Calculated with PBEsol in VASP, the elastic constant C11, heat capacity at 300 K and entropy at 298 K of 9 crystals of space group P-4m2 are collected in the table below.

| crystal | C11 (GPa) | isobaric heat capacity at 300 K (J/(K·mol of atoms)) | entropy at 298 K (J/(K·mol of atoms)) |
|---|---|---|---|
| ZnCd3Te4 | 69 | 24 | 45.9 |
| Zn2TeSe | 98 | 24 | 38.8 |
| AlIn3As4 | 103 | 23 | 36.3 |
| Ga3InAs4 | 119 | 24 | 34.7 |
| Al3BSb4 | 109 | 22 | 31.0 |
| BeHgS2 | 119 | 21 | 29.1 |
| Ga4AsP3 | 158 | 22 | 27.9 |
| AlGa2InP4 | 148 | 22 | 26.6 |
| B2PN | 516 | 13 | 7.6 |

As a general tendency, a higher entropy at 298 K goes with a lower elastic constant C11 in this table. Compare Ga3InAs4 with Al3BSb4. The entropy at 298 K of Ga3InAs4 is higher (34.7 J/(K·mol of atoms) against 31.0 J/(K·mol of atoms)), yet its elastic constant C11 (119 GPa) is higher than that of Al3BSb4 (109 GPa). Averaged over the 3 crystals that contain phosphorus, the elastic constant C11 is 274 GPa, against 103 GPa for the rest. Elastic constant C11 ranges from 69 GPa for ZnCd3Te4 up to 516 GPa for B2PN.